The table lists the calculated densities of states near the Fermi level of 16 crystals of space group R-3m, obtained at the PBE level with SIESTA. The calculations started from structures that had already been relaxed with PBEsol. The average atomic mass came from the formula alone, not from the calculations.

| crystal | mean atomic mass (u) | DOS within 0.2 eV of the Fermi level (states/eV per atom) |
|---|---|---|
| ZrCdH6 | 26.2 | 0.1 |
| HfTaC2 | 95.9 | 0.3 |
| Li4InAgPb2 | 83.1 | 0.3 |
| HfNiSi4 | 58.3 | 0.3 |
| NbNiSi4 | 44.0 | 0.4 |
| TaMoC2 | 75.2 | 0.4 |
| Nb2WMo2 | 112.3 | 0.5 |
| TiMoN2 | 43.0 | 0.5 |
| AuPt | 196.0 | 0.6 |
| ZrV4N5 | 36.5 | 0.7 |
| Mo2As2O | 71.5 | 0.7 |
| CoNiRu2Ge4 | 76.3 | 0.8 |
| Os6GeAs | 161.1 | 0.9 |
| Y2C | 63.3 | 0.9 |
| TaVS2 | 74.0 | 1.0 |
| Mn4Cu | 56.7 | 1.1 |

In this table, the density of states near the Fermi level and the mean atomic mass showed no clear relation to each other.